This table covers 8 crystals of space group P4/nmm. It shows formation energy and lattice parameter c. These were computed with WC, using GPAW.

| crystal | formation energy (eV/atom) | c (Å) |
|---|---|---|
| Be2CdGe2 | 0.24 | 10.226 |
| NaBe2Ge2 | 0.03 | 10.264 |
| LiBe2Ge2 | −0.03 | 10.226 |
| KZnBi | −0.26 | 8.092 |
| CaBe2Ge2 | −0.32 | 9.827 |
| SrMgSi | −0.43 | 7.506 |
| KMgBi | −0.52 | 8.356 |
| ZrInN2 | −0.80 | 9.454 |

As a rule, a higher formation energy comes with a larger lattice parameter c. The rule is not strict. Compare KZnBi with ZrInN2. KZnBi has the higher formation energy: −0.26 eV/atom against −0.80 eV/atom. Its lattice parameter c is smaller, though: 8.092 Å against 9.454 Å.